**Comparing volume per atom and density of states near the Fermi level across crystals that contain germanium**

We calculated volume per atom and density of states near the Fermi level for 8 crystals that contain germanium. The method was r2SCAN and the program was GPAW 26.7.0. The results are collected in the table below.

```
crystal     structure  volume per atom (Å³)  DOS within 0.2 eV of the Fermi level (states/eV per atom)
NiRuGe2        P4/mmm                13.120                                                       0.47
Ti2WGe6          C222                15.418                                                       0.29
TiTaSiGe         Pmmm                15.730                                                       0.43
Ta2SiGe3           C2                15.845                                                       0.27
SiGe3C2          P3m1                16.744                                                       0.18
HfPtGe2        Pmn2_1                17.915                                                       0.35
SrZn2Ge2       I4/mmm                20.274                                                       0.18
Si2Ge3Sn2C         Pm                21.427                                                       0.02
```

On the whole, a larger volume per atom goes with a lower density of states near the Fermi level in this table. A few crystals may not follow this. HfPtGe2 and Ta2SiGe3 go against this tendency. HfPtGe2 has the larger volume per atom of the two (17.915 Å³ and 15.845 Å³), but its density of states near the Fermi level of 0.35 states/eV per atom is higher than that of Ta2SiGe3, which is 0.27 states/eV per atom. The volume per atom is largest for Si2Ge3Sn2C (21.427 Å³) and smallest for NiRuGe2 (13.120 Å³).